The Debye temperature and longitudinal speed of sound of 12 crystals of space group R3m were computed with PET-OMat-S in UPET. The table collects the results.

```json
[
  {"crystal": "YScAl2N4", "elastic Debye temperature (K)": 770, "longitudinal speed of sound (km/s)": 8.8},
  {"crystal": "ZnIn3Pt2", "elastic Debye temperature (K)": 147, "longitudinal speed of sound (km/s)": 3.2},
  {"crystal": "ZrCrSiC", "elastic Debye temperature (K)": 384, "longitudinal speed of sound (km/s)": 6.0},
  {"crystal": "AlIn4Sb5", "elastic Debye temperature (K)": 188, "longitudinal speed of sound (km/s)": 3.5},
  {"crystal": "InBSbN", "elastic Debye temperature (K)": 339, "longitudinal speed of sound (km/s)": 4.8},
  {"crystal": "CdHgTeS", "elastic Debye temperature (K)": 137, "longitudinal speed of sound (km/s)": 2.9},
  {"crystal": "Zr3N2", "elastic Debye temperature (K)": 398, "longitudinal speed of sound (km/s)": 6.0},
  {"crystal": "NbInCS", "elastic Debye temperature (K)": 348, "longitudinal speed of sound (km/s)": 4.5},
  {"crystal": "ScAl2In2N5", "elastic Debye temperature (K)": 502, "longitudinal speed of sound (km/s)": 6.8},
  {"crystal": "Li2V3MnO8", "elastic Debye temperature (K)": 449, "longitudinal speed of sound (km/s)": 6.4},
  {"crystal": "TiNbSiC", "elastic Debye temperature (K)": 413, "longitudinal speed of sound (km/s)": 6.5},
  {"crystal": "AlInCdO4", "elastic Debye temperature (K)": 388, "longitudinal speed of sound (km/s)": 5.8}
]
```

Crystals with a higher longitudinal speed of sound mostly have a higher Debye temperature as well. For ZrCrSiC and AlInCdO4 the order is not as expected. ZrCrSiC has a higher longitudinal speed of sound (6.0 km/s against 5.8 km/s) and a lower Debye temperature (384 K against 388 K). The longitudinal speed of sound is highest for YScAl2N4 and lowest for CdHgTeS.